# Table of elastic constant C11, elastic constant C44 and Young's modulus for crystals of space group P4/nmm

Listed below are the elastic constant C11, elastic constant C44 and Young's modulus of 12 crystals of space group P4/nmm. All values were calculated with r2SCAN using the unnamed plane-wave code.

```
crystal     C11 (GPa)  C44 (GPa)  Young's modulus (GPa)
CsMgBi          42.90          6                     27
BaGa2           62.03         19                     48
NaMgSb          68.84         15                     45
LiAlSi         101.19         22                     65
ThPb2          103.41          3                     44
ThSbTe         107.66         37                     92
ZrTiAg         142.83         55                    114
ZrAg           158.94         72                    134
ZrNiP2         275.90         82                    214
ZrCoP2         298.51         77                    229
BaSrHfSnO6     301.49         96                    260
WO3            354.77         61                    245
```

The Young's modulus ranges from 27 GPa for CsMgBi to 260 GPa for BaSrHfSnO6. The elastic constant C11 mostly increases along with the Young's modulus. This does not hold for BaGa2 and ThPb2. The Young's modulus of BaGa2 is higher, 48 GPa against 44 GPa, while its elastic constant C11 is lower, 62.03 GPa against 103.41 GPa.